### Table of band gaps for crystals of space group P1

Band gaps, calculated with TPSS in VASP, for 7 crystals of space group P1. Values are below. Before these runs, all structures were relaxed with r2SCAN. The mean atomic mass column comes from the formula, not from the calculations.

```
crystal       mean atomic mass (u)  band gap (eV)
Cd4TeSeS2                     90.0          0.713
Al5Ga3Sb7As                   79.5          0.435
WMoS3O                        65.3          0.000
La3Y3TaNbO14                  53.7          3.288
AlIn5WO12                     51.4          2.415
Al4In2WO12                    37.5          2.873
TiSiSnO6                      32.3          3.667
```

As mean atomic mass goes up, band gap mostly goes down. A few rows do not fit. Cd4TeSeS2 is an exception with respect to WMoS3O. Its mean atomic mass is higher (90.0 u against 65.3 u), but its band gap is larger (0.713 eV against 0.000 eV). TiSiSnO6 has the largest band gap in the table, 3.667 eV. WMoS3O has the smallest, 0.000 eV.